This table collects calculated minimum direct gaps for 14 crystals of space group C2/m. The calculations were carried out in VASP with HSE06. All structures had first been relaxed with PBEsol, and these relaxed structures were then used for the calculations. The mean atomic mass is fixed by the formula, so it is not one of the calculated results.

```json
[
  {"crystal": "Al2O3", "mean atomic mass (u)": 20.39, "minimum direct gap (eV)": 6.79},
  {"crystal": "ScAlO3", "mean atomic mass (u)": 23.99, "minimum direct gap (eV)": 6.43},
  {"crystal": "Si3GeO8", "mean atomic mass (u)": 23.74, "minimum direct gap (eV)": 5.81},
  {"crystal": "NbZn2AsO7", "mean atomic mass (u)": 37.33, "minimum direct gap (eV)": 4.95},
  {"crystal": "ScInO3", "mean atomic mass (u)": 41.55, "minimum direct gap (eV)": 4.64},
  {"crystal": "ScAl5N6", "mean atomic mass (u)": 21.99, "minimum direct gap (eV)": 4.62},
  {"crystal": "Hf3SiO8", "mean atomic mass (u)": 57.63, "minimum direct gap (eV)": 4.37},
  {"crystal": "Ti4Pb2O9F2", "mean atomic mass (u)": 46.34, "minimum direct gap (eV)": 4.06},
  {"crystal": "InAlN2", "mean atomic mass (u)": 42.45, "minimum direct gap (eV)": 3.14},
  {"crystal": "Ti3SiO8", "mean atomic mass (u)": 24.97, "minimum direct gap (eV)": 2.99},
  {"crystal": "KTlO", "mean atomic mass (u)": 86.49, "minimum direct gap (eV)": 2.66},
  {"crystal": "LiCu7O4", "mean atomic mass (u)": 42.98, "minimum direct gap (eV)": 2.44},
  {"crystal": "YSc2In3N6", "mean atomic mass (u)": 50.61, "minimum direct gap (eV)": 1.51},
  {"crystal": "Nb2S5", "mean atomic mass (u)": 49.44, "minimum direct gap (eV)": 0.92}
]
```

In most cases a higher mean atomic mass goes with a smaller minimum direct gap. Hf3SiO8 goes against this. Its mean atomic mass is higher than that of LiCu7O4 (57.63 u against 42.98 u), yet its minimum direct gap is larger (4.37 eV against 2.44 eV). Al2O3 comes out with the largest minimum direct gap in the table, 6.79 eV, whilst Nb2S5 has the smallest minimum direct gap, 0.92 eV. If the table is split into the 10 crystals that contain oxygen and the remainder, the mean minimum direct gap is 4.51 eV for the first group and 2.55 eV for the second.

These results do not show whether all of the crystals can be made in practice, and some of them have only been proposed on paper.